The formation energy and mean nearest-neighbour distance of 20 crystals that contain scandium were calculated with PET-OMat-S in UPET and are listed below.

| crystal | structure | formation energy (eV/atom) | mean nearest-neighbour distance (Å) |
|---|---|---|---|
| ScGe3B3 | R3m | 0.37 | 1.97 |
| Sc3GaIn4N8 | P3m1 | -0.66 | 2.11 |
| Sc3InN4 | P2_1/m | -1.39 | 2.25 |
| Y2ScAlN4 | R3m | -1.55 | 2.29 |
| Y2Sc3N5 | R-3m | -1.85 | 2.32 |
| ScCoSi | Pnma | -0.84 | 2.46 |
| Sc2Ge2Te3Se2 | Cm | -0.78 | 2.74 |
| NaScZn4N4 | P2/m | -0.33 | 2.09 |
| ScInN2 | C2/m | -0.81 | 2.28 |
| Sc2AlGaN4 | C2/m | -1.25 | 2.14 |
| YScInN3 | P-3m1 | -1.13 | 2.34 |
| Sc2V2CuPt | P4/mmm | -0.13 | 2.74 |
| RbMg4ScAs4 | P2/m | -0.66 | 2.71 |
| YScAlGaN4 | Pm | -1.23 | 1.99 |
| ScGaN2 | P-4m2 | -1.01 | 2.03 |
| Sc2GeTe3Se | Imm2 | -0.89 | 2.78 |
| ScRuP | P-62m | -1.18 | 2.53 |
| ScAl8Co4 | I4/mmm | -0.51 | 2.53 |
| ScAl3Ga2N6 | C2/m | -0.94 | 2.05 |
| Sc2GeTe2S2 | Imm2 | -1.01 | 2.60 |

Sc2GeTe3Se has the largest mean nearest-neighbour distance in the table, 2.78 Å, and ScGe3B3 the smallest, 1.97 Å. Sorting by mean nearest-neighbour distance gives no clear order in the formation energy.